### Crystals of space group R3m and their elastic constant C11 and volume per atom

Listed below are 7 crystals of space group R3m together with their elastic constant C11 and volume per atom. These values were obtained from calculations with MACE-MPA-0 performed in MACE 0.3.16.

```
crystal     C11 (GPa)  volume per atom (Å³)
Fe2Co3Pt3         344                  13.4
Sc2Hf3PC4         342                  13.7
HfSi4C5           337                  11.7
Cu3Ag3Sn2          95                  17.1
Al2Ga2Sb3P         94                  27.6
LiInAsCl           58                  26.7
GeBiSbTe4          55                  31.3
```

In most cases, a larger volume per atom was accompanied by a lower elastic constant C11. An exception to this tendency was Fe2Co3Pt3: its volume per atom was larger than that of HfSi4C5 (13.4 Å³ against 11.7 Å³), yet its elastic constant C11 was higher (344 GPa against 337 GPa). The highest elastic constant C11 in the table was found for Fe2Co3Pt3 (344 GPa), the lowest for GeBiSbTe4 (55 GPa).